This table holds the calculated Poisson's ratio and elastic constant C33 of 14 crystals of space group P3m1. The calculations were done in UPET 0.3.1 at the PET-OMat-S level.

| crystal | Poisson's ratio | C33 (GPa) |
|---|---|---|
| Hf2TiCN2 | 0.225 | 434 |
| ZrHf3Nb2N6 | 0.288 | 360 |
| TiMoSi | 0.401 | 219 |
| Si3Ge2PbC2 | 0.254 | 210 |
| Zn3Cd2CuO6 | 0.384 | 171 |
| Ge7C | 0.229 | 164 |
| Al4CoCu3 | 0.343 | 158 |
| Ga2InBAs4 | 0.279 | 152 |
| Sc2CS | 0.365 | 121 |
| Mg5Zn3SeS7 | 0.332 | 100 |
| CaMg2AsP | 0.208 | 88 |
| AlGaBi2 | 0.265 | 75 |
| MgCd7Se8 | 0.344 | 74 |
| Cd2PCl | 0.320 | 25 |

For these crystals, the elastic constant C33 and the Poisson's ratio appear to be unrelated.